## Density of states near the Fermi level and Fermi velocity of crystals that contain arsenic

Given below are density of states near the Fermi level and Fermi velocity of 6 crystals that contain arsenic, as calculated with rSCAN using VASP 6.6.1. Structures were relaxed beforehand with PBEsol, not with the method used here. Mean atomic masses are taken from the formulas, not from the calculations.

| crystal | structure | mean atomic mass (u) | DOS within 0.2 eV of the Fermi level (states/eV per atom) | mean Fermi velocity (×10⁵ m/s) |
|---|---|---|---|---|
| NaAs | P4/mmm | 49 | 0.3 | 10.823 |
| InBSbAs | R3m | 81 | 0.3 | 9.238 |
| CuAsS2 | P-4m2 | 51 | 0.2 | 6.884 |
| MgZrAs2 | R-3m | 66 | 0.2 | 5.973 |
| CuAsSe2 | P-4m2 | 74 | 0.3 | 4.355 |
| CuAsTe2 | P-4m2 | 98 | 0.3 | 4.232 |

Of all entries, NaAs has the highest Fermi velocity (10.823 ×10⁵ m/s) and CuAsTe2 the lowest (4.232 ×10⁵ m/s). A tendency is seen: as the mean atomic mass rises, the Fermi velocity mostly falls. Compare InBSbAs (mean atomic mass 81 u, Fermi velocity 9.238 ×10⁵ m/s) with MgZrAs2 (mean atomic mass 66 u, Fermi velocity 5.973 ×10⁵ m/s). InBSbAs has the higher mean atomic mass, yet the higher Fermi velocity.